## Calculated electron affinity, minimum direct gap and ionisation energy for films that contain arsenic

This table holds calculated electron affinity, minimum direct gap and ionisation energy for 11 films that contain arsenic. The method was PBE0@PBE, and the program GPAW. Before these calculations, the structures were relaxed with PBE, which is not the method used here.

```json
[
  {"crystal": "BAsO4(100)", "crystal structure": "I-4", "film": "4.6 Å", "electron affinity (eV)": 2.66, "minimum direct gap (eV)": 5.44, "ionisation energy (eV)": 8.1},
  {"crystal": "Ga3SbAsP(010)", "crystal structure": "Cm", "film": "4.1 Å", "electron affinity (eV)": 3.09, "minimum direct gap (eV)": 2.99, "ionisation energy (eV)": 5.9},
  {"crystal": "Al3As2P(11-20)", "crystal structure": "P3m1", "film": "4.0 Å", "electron affinity (eV)": 3.10, "minimum direct gap (eV)": 3.64, "ionisation energy (eV)": 6.6},
  {"crystal": "Al4GaAs2P3(100)", "crystal structure": "Imm2", "film": "4.0 Å", "electron affinity (eV)": 3.12, "minimum direct gap (eV)": 3.52, "ionisation energy (eV)": 6.6},
  {"crystal": "AlGaInAs3(010)", "crystal structure": "Imm2", "film": "8.3 Å", "electron affinity (eV)": 3.37, "minimum direct gap (eV)": 2.39, "ionisation energy (eV)": 5.8},
  {"crystal": "Al2Ga2InAs5(010)", "crystal structure": "Cm", "film": "8.2 Å", "electron affinity (eV)": 3.41, "minimum direct gap (eV)": 2.61, "ionisation energy (eV)": 5.9},
  {"crystal": "AlGa2As2P(11-20)", "crystal structure": "P3m1", "film": "8.0 Å", "electron affinity (eV)": 3.50, "minimum direct gap (eV)": 2.88, "ionisation energy (eV)": 6.0},
  {"crystal": "GaAlAs2(100)", "crystal structure": "C2", "film": "14.2 Å", "electron affinity (eV)": 3.73, "minimum direct gap (eV)": 2.14, "ionisation energy (eV)": 5.9},
  {"crystal": "Al5Sb2As3(110)", "crystal structure": "–", "film": "10 Å, Sb at the surface", "electron affinity (eV)": 3.99, "minimum direct gap (eV)": 2.30, "ionisation energy (eV)": 5.5},
  {"crystal": "AlAs(110)", "crystal structure": "–", "film": "10 Å, As at the surface", "electron affinity (eV)": 4.05, "minimum direct gap (eV)": 2.61, "ionisation energy (eV)": 6.1},
  {"crystal": "AlInAs2(11-20)", "crystal structure": "R3m", "film": "6.3 Å", "electron affinity (eV)": 4.20, "minimum direct gap (eV)": 1.84, "ionisation energy (eV)": 5.9}
]
```

In general, the minimum direct gap is smaller where the electron affinity is larger. One departure from this concerns AlGa2As2P(11-20) and AlGaInAs3(010). Although the electron affinity of AlGa2As2P(11-20) is larger, at 3.50 eV against 3.37 eV, its minimum direct gap is larger, at 2.88 eV against 2.39 eV. Among these crystals the minimum direct gap is largest for BAsO4(100) (5.44 eV) and smallest for AlInAs2(11-20) (1.84 eV).